**Data set of fluorine-doped crystals that contain oxygen with change in volume per atom, substitution energy and distance to the site's neighbours**

This table lists 6 fluorine-doped crystals that contain oxygen with their change in volume per atom, substitution energy and distance to the site's neighbours. All values were calculated with SevenNet-l3i5 in SevenNet 0.13.0.

```
crystal  crystal structure                     defect  change in volume (%)  substitution energy (eV)  mean distance to neighbours (Å)
ZrHf3O8               P2/m  F-doped, cell of 24 atoms                   1.1                       0.6                           2.2797
Mg3ZnO4               Pmm2  F-doped, cell of 32 atoms                   1.5                       0.1                           2.2301
RuO2              P4_2/mnm  F-doped, cell of 24 atoms                   0.7                      -0.7                           2.1018
TiIrO4                Pmmm  F-doped, cell of 24 atoms                   0.9                      -0.8                           2.0814
CdO              rock salt  F-doped, cell of 32 atoms                   0.8                      -1.0                           2.4920
Ba2CuO3               Immm  F-doped, cell of 30 atoms                   1.1                      -1.6                           2.2760
```

Of all entries, F-doped CdO has the largest distance to the site's neighbours (2.4920 Å) and F-doped TiIrO4 the smallest (2.0814 Å). Between distance to the site's neighbours and change in volume per atom there is no evident trend across the listed crystals. The defects are neutral, and their energies are for atoms exchanged with the pure elements.